**Results for crystals that contain zirconium: formation energy, band gap and mean nearest-neighbour distance**

For 8 crystals that contain zirconium, the formation energy, band gap and mean nearest-neighbour distance were calculated with LDA, using VASP. The results are collected in the following table.

```json
[
  {"crystal": "ZrTaNbN3 (Imm2)", "formation energy (eV/atom)": -1.650, "band gap (eV)": 0.00, "mean nearest-neighbour distance (Å)": 2.182},
  {"crystal": "Zr5Nb3 (Pm)", "formation energy (eV/atom)": 0.157, "band gap (eV)": 0.00, "mean nearest-neighbour distance (Å)": 2.797},
  {"crystal": "ZrHfN2 (P-6m2)", "formation energy (eV/atom)": -2.161, "band gap (eV)": 0.00, "mean nearest-neighbour distance (Å)": 2.243},
  {"crystal": "ZrTiN2 (P4/mmm)", "formation energy (eV/atom)": -2.099, "band gap (eV)": 0.00, "mean nearest-neighbour distance (Å)": 2.184},
  {"crystal": "ZrWO5 (Cc)", "formation energy (eV/atom)": -2.986, "band gap (eV)": 2.13, "mean nearest-neighbour distance (Å)": 1.859},
  {"crystal": "NaLaZr2O6 (Fm-3m)", "formation energy (eV/atom)": -3.422, "band gap (eV)": 2.70, "mean nearest-neighbour distance (Å)": 2.207},
  {"crystal": "NaLaZr2O6 (Cm)", "formation energy (eV/atom)": -3.535, "band gap (eV)": 3.29, "mean nearest-neighbour distance (Å)": 2.110},
  {"crystal": "ZrHfO4 (R-3m)", "formation energy (eV/atom)": -3.914, "band gap (eV)": 3.43, "mean nearest-neighbour distance (Å)": 2.161}
]
```

As a tendency, the band gap decreased across the table as the formation energy increased. Crystals that contain oxygen, of which there were 4, had a mean band gap of 2.89 eV, compared with 0.00 eV for all others.